For 13 palladium-doped crystals, the change in volume per atom and distance to the site's neighbours were calculated with PBEsol in GPAW and collected in the table below.

```json
[
  {"crystal": "Al3Ag", "crystal structure": "Cmmm", "defect": "Pd-doped, cell of 32 atoms", "change in volume (%)": -1.0, "mean distance to neighbours (Å)": 2.801},
  {"crystal": "BaIn2AgIr", "crystal structure": "I4mm", "defect": "Pd-doped, cell of 25 atoms", "change in volume (%)": -0.9, "mean distance to neighbours (Å)": 2.742},
  {"crystal": "Au", "crystal structure": "fcc", "defect": "Pd-doped, cell of 27 atoms", "change in volume (%)": -0.6, "mean distance to neighbours (Å)": 2.878},
  {"crystal": "ZrAu2", "crystal structure": "I4/mmm", "defect": "Pd-doped, cell of 27 atoms", "change in volume (%)": -0.5, "mean distance to neighbours (Å)": 2.874},
  {"crystal": "Li2ZnCdP2", "crystal structure": "R3m", "defect": "Pd-doped, +2% biaxial strain in the (0001) plane, cell of 24 atoms", "change in volume (%)": -0.5, "mean distance to neighbours (Å)": 2.490},
  {"crystal": "PtRu2", "crystal structure": "R32", "defect": "Pd-doped, cell of 24 atoms", "change in volume (%)": 0.5, "mean distance to neighbours (Å)": 2.723},
  {"crystal": "HfTiO4", "crystal structure": "I-4m2", "defect": "Pd-doped, cell of 30 atoms", "change in volume (%)": 0.5, "mean distance to neighbours (Å)": 2.015},
  {"crystal": "Li2GaRh", "crystal structure": "F-43m", "defect": "Pd-doped, cell of 32 atoms", "change in volume (%)": 0.7, "mean distance to neighbours (Å)": 2.607},
  {"crystal": "RuGe", "crystal structure": "CsCl type", "defect": "Pd-doped, cell of 32 atoms", "change in volume (%)": 0.8, "mean distance to neighbours (Å)": 2.659},
  {"crystal": "Ga2CuAgSe4", "crystal structure": "I-4", "defect": "Pd-doped, cell of 32 atoms", "change in volume (%)": 0.8, "mean distance to neighbours (Å)": 2.474},
  {"crystal": "CoSi", "crystal structure": "P2_13", "defect": "Pd-doped, cell of 32 atoms", "change in volume (%)": 1.8, "mean distance to neighbours (Å)": 2.585},
  {"crystal": "Co2NiS4", "crystal structure": "spinel", "defect": "Pd-doped, cell of 28 atoms", "change in volume (%)": 2.2, "mean distance to neighbours (Å)": 2.356},
  {"crystal": "CoNiSi2Ge2", "crystal structure": "R3m", "defect": "Pd-doped, cell of 24 atoms", "change in volume (%)": 3.1, "mean distance to neighbours (Å)": 2.489}
]
```

The distance to the site's neighbours ranged from 2.015 Å for Pd-doped HfTiO4 to 2.878 Å for Pd-doped Au. Where the distance to the site's neighbours was larger, the change in volume per atom was mostly smaller. Pd-doped CoSi and Pd-doped HfTiO4 did not fit this. The distance to the site's neighbours of Pd-doped CoSi was larger (2.585 Å against 2.015 Å), but its change in volume per atom, 1.8 %, was larger than the 0.5 % of Pd-doped HfTiO4. Likewise, Pd-doped RuGe had a larger distance to the site's neighbours than Pd-doped Li2ZnCdP2, 2.659 Å compared with 2.490 Å. Its change in volume per atom, at 0.8 %, was nevertheless larger than the -0.5 % recorded for Pd-doped Li2ZnCdP2. With almost equal distances to the site's neighbours, 2.474 Å for Pd-doped Ga2CuAgSe4 and 2.489 Å for Pd-doped CoNiSi2Ge2, the two crystals still differed clearly in change in volume per atom: 0.8 % against 3.1 %.